## Density of states near the Fermi level and maximum atomic spin moment of films with (0001) faces that contain tin

Using Quantum ESPRESSO 7.5 with PBEsol, we calculated the density of states near the Fermi level and maximum atomic spin moment for 6 films with (0001) faces that contain tin. The table shows what came out.

```
crystal         crystal structure                     film  DOS within 0.2 eV of the Fermi level (states/eV per atom)  max. spin moment of an atom (μB)
CrWSn4(0001)                    –   10 Å, W at the surface                                                      0.699                             2.905
CrMoSn4(0001)                   –  10 Å, Mo at the surface                                                      0.751                             2.882
CrSn2(0001)                P6_422                   12.4 Å                                                      0.764                             3.384
Fe3Sn(0001)              P6_3/mmc                    4.3 Å                                                      1.132                             2.508
Ti9InSn2(0001)                  –   7 Å, Sn at the surface                                                      1.334                             0.701
Mn3Sn(0001)              P6_3/mmc                    6.4 Å                                                      1.354                             2.338
```

The density of states near the Fermi level and the maximum atomic spin moment mostly move in opposite directions here. The tendency does not hold everywhere. Compare CrSn2(0001) and CrWSn4(0001): the density of states near the Fermi level is 0.764 states/eV per atom for CrSn2(0001) and 0.699 states/eV per atom for CrWSn4(0001), while the maximum atomic spin moment is 3.384 μB for CrSn2(0001) and 2.905 μB for CrWSn4(0001), so the maximum atomic spin moment of CrSn2(0001) is larger.

If we split the table, the 3 crystals that contain chromium come to a mean maximum atomic spin moment of 3.057 μB, compared with 1.849 μB for the others. CrSn2(0001) has the largest maximum atomic spin moment here, 3.384 μB, while Ti9InSn2(0001) has the smallest maximum atomic spin moment, 0.701 μB. Ti9InSn2(0001) (1.334 states/eV per atom) and Mn3Sn(0001) (1.354 states/eV per atom) match closely in density of states near the Fermi level. In maximum atomic spin moment they are clearly apart, with 0.701 μB and 2.338 μB.